### Crystals that contain nitrogen: longitudinal speed of sound, elastic constant C11 and elastic constant C13

Calculations with PET-MAD-S 1.6+D3(BJ) in UPET were carried out for 10 crystals that contain nitrogen, and the resulting longitudinal speed of sound, elastic constant C11 and elastic constant C13 are tabulated below.

| crystal | longitudinal speed of sound (km/s) | C11 (GPa) | C13 (GPa) |
|---|---|---|---|
| Sc2Al2GaN5 (R-3m) | 9.7 | 490.35 | 88.1 |
| CaMoN2 (P6_3/mmc) | 8.4 | 435.39 | 87.1 |
| Sc4GaN5 (I4/mmm) | 9.3 | 431.17 | 118.3 |
| YGa2N3 (P-3m1) | 7.2 | 392.04 | 97.9 |
| Al3GaIn2N6 (P31m) | 7.6 | 320.63 | 103.4 |
| AlGa3TlN5 (R3m) | 6.5 | 316.86 | 86.4 |
| InN (wurtzite) | 5.6 | 223.64 | 95.2 |
| Al2PN (R3m) | 8.8 | 208.26 | 75.6 |
| Zr3Si3N8 (P-6) | 6.2 | 141.16 | 59.3 |
| SrCa2SbN (P4/mmm) | 5.4 | 131.96 | 20.6 |

Crystals with a higher elastic constant C11 tend to have a higher longitudinal speed of sound as well. This does not hold for YGa2N3 and Al2PN. The elastic constant C11 of YGa2N3 is higher, 392.04 GPa against 208.26 GPa, while its longitudinal speed of sound is lower, 7.2 km/s against 8.8 km/s. A longitudinal speed of sound of 9.7 km/s is calculated for Sc2Al2GaN5, the highest value in the table. The lowest, 5.4 km/s, belongs to SrCa2SbN.